The minimum direct gap, mean nearest-neighbour distance and density listed here for 11 crystals that contain aluminium are calculated values. We obtained them with SCAN in GPAW 26.7.0.

\begin{tabular}{lrrrr}
\hline
crystal & structure & minimum direct gap (eV) & mean nearest-neighbour distance (Å) & density (g/cm³) \\
\hline
AlF3 & ReO3 type & 9.461 & 1.795 & 3.012 \\
AlN & rock salt & 6.495 & 2.019 & 4.136 \\
GaAlN2 & P-4m2 & 3.314 & 1.911 & 4.687 \\
AlAs & wurtzite & 2.234 & 2.455 & 3.702 \\
GaAlP2 & P-4m2 & 2.011 & 2.367 & 3.214 \\
Al2AsP & P-4m2 & 1.788 & 2.399 & 3.070 \\
LiAlGe & half-Heusler & 1.756 & 2.588 & 3.316 \\
GaAlAs2 & P-4m2 & 1.426 & 2.455 & 4.482 \\
AlGa2InAs4 & P-4m2 & 0.745 & 2.483 & 5.007 \\
Al3InSb2As2 & Pmm2 & 0.698 & 2.556 & 4.513 \\
GaAlSb2 & P-4m2 & 0.681 & 2.651 & 4.910 \\
\hline
\end{tabular}

- The mean nearest-neighbour distance and the minimum direct gap mostly move in opposite directions: a larger mean nearest-neighbour distance usually comes with a smaller minimum direct gap.
- LiAlGe and AlGa2InAs4 are an example where the tendency fails: the mean nearest-neighbour distance of LiAlGe is larger (2.588 Å against 2.483 Å), and still its minimum direct gap, 1.756 eV, is larger than the 0.745 eV found for AlGa2InAs4.
- The minimum direct gap ranges from 0.681 eV for GaAlSb2 to 9.461 eV for AlF3.
- On average, the minimum direct gap is 1.378 eV for the 5 crystals that contain arsenic, and 3.953 eV for the rest.